## Crystals that contain tin with their computed density and mean nearest-neighbour distance

We calculated the density and mean nearest-neighbour distance for 10 crystals that contain tin using PBE in VASP, and the results are gathered in the table. No calculation is behind the mean atomic mass. It is fixed by the composition given in the formula.

```json
[
  {"crystal": "HfSnO4", "structure": "Pnc2", "density (g/cm³)": 8.06, "mean atomic mass (u)": 60.20, "mean nearest-neighbour distance (Å)": 2.050},
  {"crystal": "Ge3Sn2C3", "structure": "Pm", "density (g/cm³)": 5.94, "mean atomic mass (u)": 61.42, "mean nearest-neighbour distance (Å)": 2.110},
  {"crystal": "Si4Sn3C", "structure": "Pm", "density (g/cm³)": 4.26, "mean atomic mass (u)": 60.06, "mean nearest-neighbour distance (Å)": 2.238},
  {"crystal": "MgSnSe2", "structure": "R-3m", "density (g/cm³)": 5.07, "mean atomic mass (u)": 75.24, "mean nearest-neighbour distance (Å)": 2.857},
  {"crystal": "CoCu2AuSn4", "structure": "P3m1", "density (g/cm³)": 9.06, "mean atomic mass (u)": 107.23, "mean nearest-neighbour distance (Å)": 2.630},
  {"crystal": "CdSnO2", "structure": "Cm", "density (g/cm³)": 5.68, "mean atomic mass (u)": 65.78, "mean nearest-neighbour distance (Å)": 2.156},
  {"crystal": "Hf5SnC6", "structure": "P-62m", "density (g/cm³)": 10.00, "mean atomic mass (u)": 90.27, "mean nearest-neighbour distance (Å)": 2.219},
  {"crystal": "Cu2SnTe3", "structure": "Cc", "density (g/cm³)": 5.87, "mean atomic mass (u)": 104.77, "mean nearest-neighbour distance (Å)": 2.633},
  {"crystal": "Ag2Sn", "structure": "antifluorite", "density (g/cm³)": 7.92, "mean atomic mass (u)": 111.48, "mean nearest-neighbour distance (Å)": 2.834},
  {"crystal": "Ag2Au7Sn2Bi", "structure": "P3m1", "density (g/cm³)": 13.97, "mean atomic mass (u)": 170.08, "mean nearest-neighbour distance (Å)": 2.917}
]
```

The mean nearest-neighbour distance spans a range from 2.050 Å for HfSnO4 up to 2.917 Å for Ag2Au7Sn2Bi, which mark the smallest and largest values in the set. The mean nearest-neighbour distance mostly follows the mean atomic mass. Crystals whose mean atomic mass is higher generally show a larger mean nearest-neighbour distance. Compare CoCu2AuSn4 with MgSnSe2. The mean atomic mass is 107.23 u for CoCu2AuSn4 and 75.24 u for MgSnSe2, so CoCu2AuSn4 has the higher mean atomic mass. Even so, its mean nearest-neighbour distance is smaller: 2.630 Å against 2.857 Å.